Computed mean nearest-neighbour distance, work function and surface energy of films that contain palladium

The data cover 8 films that contain palladium. Their mean nearest-neighbour distance, work function and surface energy were computed in the unnamed plane-wave code at the LDA level.

\begin{tabular}{lrrrrr}
\hline
crystal & crystal structure & film & mean nearest-neighbour distance (Å) & work function (eV) & surface energy (J/m²) \\
\hline
Co2Ni2Pd(110) & I4mm & 7.1 Å & 2.36 & 5.200 & 2.578 \\
Co3Pd2PtO6(100) & C2/m & 19.0 Å & 1.86 & 5.710 & 2.471 \\
PdPtSi2(010) & Pmc2\_1 & 5.9 Å & 2.35 & 5.157 & 2.321 \\
NiPdSi2(010) & P2\_1/m & 8.4 Å & 2.26 & 4.993 & 1.961 \\
ThPd2Si2(100) & I4/mmm & 8.4 Å & 2.52 & 4.345 & 1.927 \\
Pd2Si(10-10) & P-62m & 16.7 Å & 2.40 & 5.045 & 1.879 \\
NiPdGe2(010) & Pmc2\_1 & 11.9 Å & 2.37 & 4.607 & 1.847 \\
LaPd2As2(100) & I4/mmm & 8.5 Å & 2.58 & 4.152 & 1.310 \\
\hline
\end{tabular}

Among these crystals, the surface energy is highest for Co2Ni2Pd(110) (2.578 J/m²). It is lowest for LaPd2As2(100) (1.310 J/m²). As a rule, a higher surface energy comes with a larger work function. The trend is clear but not strict. Co2Ni2Pd(110) and Co3Pd2PtO6(100) go against this tendency. Co2Ni2Pd(110) has the higher surface energy of the two (2.578 J/m² against 2.471 J/m²). Yet its work function is smaller (5.200 eV against 5.710 eV).